# Crystals that contain phosphorus: Fermi velocity and density of states near the Fermi level

Below are the Fermi velocity and density of states near the Fermi level for 9 crystals that contain phosphorus, calculated with PBE as implemented in GPAW 26.7.0. Before these calculations, all structures had been relaxed with PBEsol. The mean atomic mass given in the table is derived from the formula alone.

| crystal | structure | mean atomic mass (u) | mean Fermi velocity (×10⁵ m/s) | DOS within 0.2 eV of the Fermi level (states/eV per atom) |
|---|---|---|---|---|
| In2BiP | R3m | 117.4 | 3.77 | 0.15 |
| Nb2AsP | P-6m2 | 72.9 | 3.11 | 0.22 |
| NbP | WC type | 61.9 | 3.17 | 0.25 |
| InBAsP | Pmm2 | 57.9 | 4.96 | 0.26 |
| Ta2BP | R-3m | 100.9 | 4.53 | 0.37 |
| MoP | WC type | 63.5 | 6.21 | 0.39 |
| InP | rock salt | 72.9 | 7.18 | 0.53 |
| MoP | I4_1md | 63.5 | 4.02 | 0.60 |
| TiP2 | P6/mmm | 36.6 | 5.15 | 0.78 |

As a rough rule in this table, the density of states near the Fermi level is higher for crystals whose Fermi velocity is higher, although not every pair follows it. This does not hold for InBAsP and MoP (I4_1md): the Fermi velocity of InBAsP is higher (4.96 ×10⁵ m/s compared with 4.02 ×10⁵ m/s), but its density of states near the Fermi level is lower, 0.26 states/eV per atom against 0.60 states/eV per atom. The same happens with InP and TiP2, where InP has a higher Fermi velocity of 7.18 ×10⁵ m/s against 5.15 ×10⁵ m/s for TiP2 and still ends up with a lower density of states near the Fermi level, 0.53 states/eV per atom as opposed to 0.78 states/eV per atom. InP has the highest Fermi velocity in the table at 7.18 ×10⁵ m/s, while Nb2AsP has the lowest at 3.11 ×10⁵ m/s.